For 12 crystals that contain oxygen, the density, maximum zone-centre phonon frequency without LO shift and volume per atom were calculated with Quantum ESPRESSO 7.5 at the PBE level and are given in the table. The mean atomic mass is not a result of the calculations. It follows directly from the chemical formula.

| crystal | structure | density (g/cm³) | max. phonon at Γ, no LO shift (cm⁻¹) | volume per atom (Å³) | mean atomic mass (u) |
|---|---|---|---|---|---|
| MgGeO3 | R32 | 4.806 | 684.2 | 10.0 | 29 |
| Cd3SiO | Pm-3m | 6.470 | 315.0 | 19.6 | 76 |
| HfTiO4 | P-42_1m | 6.840 | 775.5 | 11.7 | 48 |
| HfO2 | Pca2_1 | 10.316 | 714.6 | 11.3 | 70 |
| TeO2 | P4_32_12 | 5.606 | 709.7 | 15.8 | 53 |
| Cu2O | Pn-3m | 5.964 | 620.0 | 13.3 | 48 |
| TeO3 | R-3c | 5.921 | 735.4 | 12.3 | 44 |
| PbZrO3 | Amm2 | 7.670 | 531.5 | 15.0 | 69 |
| ZrO2 | P4_2/mnm | 5.218 | 745.3 | 13.1 | 41 |
| WO3 | ReO3 type | 6.899 | 556.8 | 13.9 | 58 |
| TiSi2O6 | C222 | 2.309 | 1126.7 | 16.0 | 22 |
| SiCO4 | F-43m | 2.123 | 1282.1 | 13.6 | 17 |

A higher mean atomic mass usually goes together with a lower maximum zone-centre phonon frequency without LO shift in this table. This does not hold for HfTiO4 and MgGeO3: HfTiO4 has the higher mean atomic mass of the two, 48 u compared with 29 u, while its maximum zone-centre phonon frequency without LO shift of 775.5 cm⁻¹ is higher than the 684.2 cm⁻¹ of MgGeO3.